### Exercise on crystals of space group Pm that contain oxygen: volume per atom, net spin moment per atom and band gap on the k-point mesh

For this exercise we calculated the volume per atom, net spin moment per atom and band gap on the k-point mesh of 8 crystals of space group Pm that contain oxygen with PBE+U, using VASP, and collected the results in the table. Zero stands for any gap under 0.1 eV.

| crystal | volume per atom (Å³) | net moment per atom (μB) | gap on the k-point mesh (eV) |
|---|---|---|---|
| Ta3V4ReO20 | 16.9 | 0.1 | 0.0 |
| Ca4VBi5O13 | 16.0 | 0.1 | 1.3 |
| Ba5Ni4CO13 | 14.3 | 0.2 | 0.0 |
| Li2V3MnO10 | 12.6 | 0.2 | 0.6 |
| LiMn4InO10 | 12.5 | 0.8 | 0.2 |
| GdFe4Bi3O12 | 12.2 | 0.3 | 2.3 |
| Ca3YCr4O12 | 11.0 | 0.5 | 0.0 |
| Li5Ti6FeO16 | 10.7 | 0.2 | 2.2 |

In most cases, the crystal with the larger volume per atom has the smaller net spin moment per atom. A counterexample is found in LiMn4InO10 and Li5Ti6FeO16: 12.5 Å³ against 10.7 Å³ in volume per atom, so LiMn4InO10 has the larger volume per atom, but 0.8 μB against 0.2 μB in net spin moment per atom, so its net spin moment per atom is larger. Among the crystals that contain vanadium, 3 in number, the net spin moment per atom averages 0.1 μB. The other crystals average 0.4 μB. Although Li2V3MnO10 and LiMn4InO10 agree closely in volume per atom (12.6 Å³ and 12.5 Å³), the net spin moment per atom of Li2V3MnO10 is 0.2 μB and that of LiMn4InO10 is 0.8 μB.